The table below lists the band gap, electron affinity and ionisation energy of 8 films with (11-20) faces, calculated with PBE+D3(BJ) in SIESTA. Geometries were taken from a previous relaxation with PBE.

```json
[
  {"crystal": "LaAgO2(11-20)", "crystal structure": "P6_3/mmc", "film": "5.8 Å", "band gap (eV)": 2.22, "electron affinity (eV)": 1.47, "ionisation energy (eV)": 3.690},
  {"crystal": "Mg5Se2S3(11-20)", "crystal structure": "R3m", "film": "6.2 Å", "band gap (eV)": 2.97, "electron affinity (eV)": 2.93, "ionisation energy (eV)": 5.897},
  {"crystal": "ZnCdTe2(11-20)", "crystal structure": "P3m1", "film": "9.0 Å", "band gap (eV)": 1.95, "electron affinity (eV)": 3.39, "ionisation energy (eV)": 5.336},
  {"crystal": "Zn3CdS4(11-20)", "crystal structure": "P3m1", "film": "7.8 Å", "band gap (eV)": 2.56, "electron affinity (eV)": 3.49, "ionisation energy (eV)": 6.056},
  {"crystal": "MgHgTeSe(11-20)", "crystal structure": "R3m", "film": "6.7 Å", "band gap (eV)": 1.66, "electron affinity (eV)": 3.56, "ionisation energy (eV)": 5.225},
  {"crystal": "In4SbAs3(11-20)", "crystal structure": "P3m1", "film": "8.9 Å", "band gap (eV)": 1.02, "electron affinity (eV)": 3.85, "ionisation energy (eV)": 4.864},
  {"crystal": "AlGa2B2P5(11-20)", "crystal structure": "R3m", "film": "3.6 Å", "band gap (eV)": 1.36, "electron affinity (eV)": 3.97, "ionisation energy (eV)": 5.336},
  {"crystal": "AlGa2As2P(11-20)", "crystal structure": "P3m1", "film": "6.0 Å", "band gap (eV)": 0.43, "electron affinity (eV)": 4.77, "ionisation energy (eV)": 5.192}
]
```

Band gap and electron affinity run roughly against each other: the crystals with a larger band gap mostly have a smaller electron affinity. An exception is found for Mg5Se2S3(11-20) and LaAgO2(11-20): Mg5Se2S3(11-20) has the larger band gap of the two (2.97 eV against 2.22 eV), yet its electron affinity is larger (2.93 eV against 1.47 eV). The smallest band gap is obtained for AlGa2As2P(11-20) (0.43 eV) and the largest band gap for Mg5Se2S3(11-20) (2.97 eV).